Here I collect 15 films that contain selenium together with their electron affinity and ionisation energy. All values come from my own rev-vdW-DF2 calculations in CP2K. These values rest on structures that had already been relaxed, using PBEsol rather than the present method.

| crystal | crystal structure | film | electron affinity (eV) | ionisation energy (eV) |
|---|---|---|---|---|
| Ti2SeS(100) | Imm2 | 6.6 Å | 4.01 | 4.1 |
| GeSnSb2Te3Se2(010) | Cm | 5.9 Å | 3.81 | 4.6 |
| Pb3SeS2(11-20) | P-3m1 | 4.2 Å | 3.18 | 4.8 |
| TaInSe2S2(001) | P2_1/c | 9.5 Å | 4.75 | 4.9 |
| MgScSe2I(100) | I-4m2 | 6.4 Å | 4.97 | 5.1 |
| LiBiTeSe(100) | Pmn2_1 | 6.7 Å | 4.41 | 5.1 |
| CdHgTeSe(11-20) | R3m | 6.7 Å | 4.42 | 5.3 |
| PdSeS(010) | Pca2_1 | 5.9 Å | 4.54 | 5.4 |
| ScCuSe2(110) | I-42d | 6.0 Å | 4.32 | 5.5 |
| GaCuSe2(110) | I-42d | 4.0 Å | 3.88 | 5.7 |
| Cd5TeSe2S2(100) | Imm2 | 6.4 Å | 4.16 | 5.7 |
| ZnSe(10-10) | wurtzite | 6.9 Å | 3.97 | 5.8 |
| ZnCd2SeS2(100) | I-4m2 | 8.1 Å | 4.31 | 5.8 |
| Ga2SeS2(010) | Cc | 6.6 Å | 4.09 | 5.9 |
| Cd2SeS(11-20) | R3m | 4.2 Å | 3.97 | 6.0 |

In this set, the ionisation energy and the electron affinity appear to vary independently of each other. If we sort the table by electron affinity, Pb3SeS2(11-20) comes at one end with 3.18 eV and MgScSe2I(100) at the other with 4.97 eV.